Calculated outward shift of the neighbours and defect formation energy of point defects in crystals that contain nitrogen

Below are the outward shift of the neighbours and defect formation energy of 12 point defects in crystals that contain nitrogen, all calculated in VASP 6.6.1 at the LDA level.

\begin{tabular}{lrrrr}
\hline
crystal & crystal structure & defect & mean outward shift of neighbours (Å) & defect formation energy (eV) \\
\hline
HfTaCN & R3m & N vacancy, cell of 27 atoms & 0.04 & 3.02 \\
YAl2In2N5 & R3m & Al-on-In antisite (site 2 of 2), cell of 40 atoms & -0.13 & -2.36 \\
TaNb3N4 & Pmm2 & N vacancy (next to 4 Nb and 2 Ta), cell of 31 atoms & 0.01 & 5.35 \\
ScN & rock salt & N vacancy, cell of 31 atoms & 0.07 & 3.99 \\
Ga3InAs2N2 & Amm2 & N vacancy (next to 4 Ga), cell of 31 atoms & -0.20 & 1.13 \\
NbW2C2N & P3m1 & W vacancy (next to 3 C and 3 N), cell of 23 atoms & 0.10 & 5.67 \\
Hf5CN4 & R-3m & N vacancy (site 1 of 2), cell of 29 atoms & 0.06 & 3.97 \\
Si5GeN8 & Pm & Ge-on-Si antisite (site 2 of 5), cell of 28 atoms & 0.07 & 2.54 \\
Ti4CN & Cmmm & C vacancy, cell of 23 atoms & 0.00 & 2.70 \\
Ge3N4 & P6\_3/m & N vacancy (site 2 of 2), cell of 27 atoms & -0.11 & 2.70 \\
Be2SiSnN4 & I-4 & N vacancy, cell of 31 atoms & 0.07 & 3.83 \\
YSc5N6 & P-3m1 & Sc vacancy (site 3 of 3), cell of 35 atoms & 0.16 & 10.30 \\
\hline
\end{tabular}

Crystals with a larger outward shift of the neighbours mostly have a higher defect formation energy as well. The trend fails for the Ge-on-Si antisite in Si5GeN8 against the N vacancy in TaNb3N4. With the larger outward shift of the neighbours (0.07 Å against 0.01 Å), the Ge-on-Si antisite in Si5GeN8 has the lower defect formation energy (2.54 eV against 5.35 eV). The outward shift of the neighbours ranges from -0.20 Å for the N vacancy in Ga3InAs2N2 to 0.16 Å for the Sc vacancy in YSc5N6.